## Computed minimum optical phonon frequency, lattice parameter a and transverse speed of sound across a set of crystals of space group Pmm2

Listed here are 9 crystals of space group Pmm2 together with their minimum optical phonon frequency, lattice parameter a and transverse speed of sound, which were obtained from PET-OMat-S+D3(BJ) calculations in UPET.

\begin{tabular}{lrrr}
\hline
crystal & min. optical phonon at Γ (cm⁻¹) & a (Å) & transverse speed of sound (km/s) \\
\hline
Cd8Te7Se & 20.37 & 4.58 & 1.439 \\
Mg8Te7Se & 24.31 & 4.49 & 1.652 \\
Zn8Te7Se & 28.15 & 4.27 & 1.906 \\
YAgTeS & 65.43 & 4.37 & 2.093 \\
Al5Sb3Te3 & 35.05 & 4.27 & 2.222 \\
Zn3CdO4 & 68.18 & 3.32 & 2.364 \\
In3AsP2 & 41.61 & 4.22 & 2.383 \\
AlGaSbP & 71.47 & 4.10 & 2.917 \\
YSc2InN4 & 108.42 & 3.27 & 4.513 \\
\hline
\end{tabular}

- Of all entries, Cd8Te7Se has the lowest minimum optical phonon frequency at 20.37 cm⁻¹, whereas YSc2InN4 reaches 108.42 cm⁻¹, the highest minimum optical phonon frequency listed.
- There is a general tendency for the minimum optical phonon frequency to be higher where the transverse speed of sound is higher.
- This does not hold for Al5Sb3Te3 compared with YAgTeS. With a higher transverse speed of sound, 2.222 km/s versus 2.093 km/s, Al5Sb3Te3 nonetheless has a lower minimum optical phonon frequency, 35.05 cm⁻¹ versus 65.43 cm⁻¹.